### Outward shift of the neighbours and defect formation energy of point defects in crystals that contain zinc

The calculations used PET-MAD-S 1.6+D3(BJ) in UPET 0.3.1 and cover 11 point defects in crystals that contain zinc. For each, the table gives the outward shift of the neighbours and defect formation energy.

```
crystal    crystal structure                                                               defect  mean outward shift of neighbours (Å)  defect formation energy (eV)
Mg2Zn3S5                 R3m                    Zn-on-Mg antisite (site 2 of 2), cell of 30 atoms                                -0.077                          1.30
ZnTe                    Imm2  Te vacancy, −3% biaxial strain in the (110) plane, cell of 31 atoms                                -0.173                          3.59
Zn4TeSe2S               P3m1                                         Te vacancy, cell of 31 atoms                                -0.350                          2.93
ZnCdTe2                   Cm                           Zn vacancy (site 1 of 2), cell of 31 atoms                                -0.173                          2.35
ZnSnSe2                  R3m                   Sn-on-Se antisite (next to 3 Sn), cell of 28 atoms                                -0.160                          1.91
ZnHg4Te5                 R3m                           Te vacancy (site 4 of 5), cell of 29 atoms                                -0.141                          2.21
TiZn               CsCl type                                  Zn-on-Ti antisite, cell of 32 atoms                                -0.029                         -0.06
ZnCdSeS                 P3m1                                         Cd vacancy, cell of 35 atoms                                -0.210                          3.92
Zn2SeS                   R3m                                         Se vacancy, cell of 27 atoms                                -0.336                          3.51
Cu2ZnSnS4                I-4                                  Sn-on-Zn antisite, cell of 32 atoms                                 0.275                          2.44
MgZn6Te7                 R3m                           Zn vacancy (site 6 of 6), cell of 41 atoms                                -0.151                          2.54
```

Crystals with a higher defect formation energy tend to have a smaller outward shift of the neighbours. The Sn-on-Zn antisite in Cu2ZnSnS4 and the Sn-on-Se antisite in ZnSnSe2 run against this tendency. The Sn-on-Zn antisite in Cu2ZnSnS4 has the higher defect formation energy of the two (2.44 eV against 1.91 eV), yet its outward shift of the neighbours is larger (0.275 Å against -0.160 Å). The comparison of the Te vacancy in ZnTe with the Te vacancy in Zn4TeSe2S also departs from the tendency. The defect formation energy is 3.59 eV for the Te vacancy in ZnTe and 2.93 eV for the Te vacancy in Zn4TeSe2S, so it is higher for the Te vacancy in ZnTe. The outward shift of the neighbours of the Te vacancy in ZnTe, -0.173 Å, is nonetheless larger than the -0.350 Å obtained for the Te vacancy in Zn4TeSe2S. Of all crystals listed, the Cd vacancy in ZnCdSeS has the highest defect formation energy (3.92 eV), while the Zn-on-Ti antisite in TiZn has the lowest defect formation energy (-0.06 eV). The defects carry no charge. Their energies are referenced to the pure elements, with which atoms are exchanged.